Volume per atom, density and band gap across crystals that contain calcium

The table below lists the volume per atom, density and band gap of 10 crystals that contain calcium, calculated with WC in SIESTA 5.4.2. The mean atomic mass needs no calculation, since the formula alone fixes it.

\begin{tabular}{lrrrr}
\hline
crystal & mean atomic mass (u) & volume per atom (Å³) & density (g/cm³) & band gap (eV) \\
\hline
CaCoO2 (P4/mmm) & 33 & 11.28 & 4.823 & 0.0 \\
CaCuO2 (P4/mmm) & 34 & 11.63 & 4.842 & 0.0 \\
CaZn3O4 (Amm2) & 38 & 13.44 & 4.636 & 1.3 \\
CaC2 (I4/mmm) & 21 & 15.58 & 2.277 & 1.0 \\
CaZn5 (P6/mmm) & 61 & 16.69 & 6.084 & 0.0 \\
CaHBr (P6\_3/mmc) & 40 & 18.43 & 3.634 & 3.2 \\
Ca4InAuN2 (Amm2) & 63 & 20.29 & 5.117 & 0.0 \\
CaCd2 (Imma) & 88 & 25.01 & 5.864 & 0.0 \\
CaMg2BiP (P3m1) & 66 & 25.53 & 4.275 & 0.6 \\
CaBr2 (rutile) & 67 & 33.08 & 3.344 & 4.3 \\
\hline
\end{tabular}

In general, where the band gap is larger, the density is lower, with some exceptions. CaHBr and CaC2 go against this: CaHBr has a band gap of 3.2 eV and CaC2 one of 1.0 eV, but the density is 3.634 g/cm³ for CaHBr and 2.277 g/cm³ for CaC2, so that of CaHBr is higher.